For 10 crystals of space group P3m1 I computed the lattice parameter a, density and effective hole mass with PBE+D3(BJ) in GPAW. The table gives the results.

```
crystal      a (Å)  density (g/cm³)  hole mass (mₑ)
Al3SbAs2      4.12            3.937             0.2
Zn2PI         4.04            4.756             0.2
GaIn3TeSeS2   3.96            5.102             0.2
Ga8Se7S       3.76            4.904             0.2
Sn4Se3S5      3.73            5.127             0.6
SiSnSe3S      3.61            5.129             0.5
YAlO3         3.32            4.523             1.3
W4Se5S3       3.23            8.988             0.9
WSeS          3.21            8.802             0.8
W2SeS3        3.18            8.365             0.7
```

Crystals with a larger effective hole mass mostly have a smaller lattice parameter a. One exception is YAlO3: its effective hole mass is larger than that of W2SeS3 (1.3 mₑ against 0.7 mₑ), yet its lattice parameter a is larger (3.32 Å against 3.18 Å). Averaged over the 3 crystals that contain tungsten, the effective hole mass is 0.8 mₑ, against 0.5 mₑ for the rest.